### Calculated band gap, elastic constant C11 and elastic constant C33 of crystals that contain germanium

For 16 crystals that contain germanium, the following table gives the band gap, elastic constant C11 and elastic constant C33. All values were calculated with r2SCAN, using GPAW.

| crystal | structure | band gap (eV) | C11 (GPa) | C33 (GPa) |
|---|---|---|---|---|
| NbGe2 | P6_222 | 0.0 | 293 | 407.3 |
| CoGe2 | I4/mcm | 0.0 | 318 | 278.8 |
| GeSnTe2 | P4/mmm | 0.0 | 88 | 141.1 |
| LaAlGe | I4_1md | 0.0 | 109 | 172.4 |
| WGe | WC type | 0.0 | 284 | 388.7 |
| Ge3C | P-4m2 | 0.0 | 204 | 200.1 |
| GeSn | wurtzite | 0.0 | 107 | 124.1 |
| SiGe3 | P-4m2 | 0.6 | 165 | 137.5 |
| ZnGeAs2 | I-42d | 0.6 | 112 | 111.4 |
| Be2SiGeAs4 | I-4 | 0.9 | 141 | 143.3 |
| BeGeAs2 | I-42d | 0.9 | 135 | 138.1 |
| SrAlGeH | P3m1 | 1.0 | 144 | 71.5 |
| Be2GeSnP4 | I-4 | 1.2 | 146 | 147.6 |
| MgGeP2 | I-42d | 1.7 | 112 | 86.8 |
| GeS2 | P3_121 | 2.3 | 46 | 98.5 |
| SrLi2GeS4 | I-42m | 2.5 | 88 | 56.9 |

On the whole, the band gap is smaller where the elastic constant C33 is higher, though the tendency is not without exceptions. Not every pair fits, however. For Be2GeSnP4 and GeSn the elastic constant C33 is 147.6 GPa and 124.1 GPa, and the band gap is 1.2 eV and 0.0 eV, so the higher elastic constant C33 here goes with the larger band gap. The highest elastic constant C33 in the table belongs to NbGe2, at 407.3 GPa, and the lowest to SrLi2GeS4, at 56.9 GPa.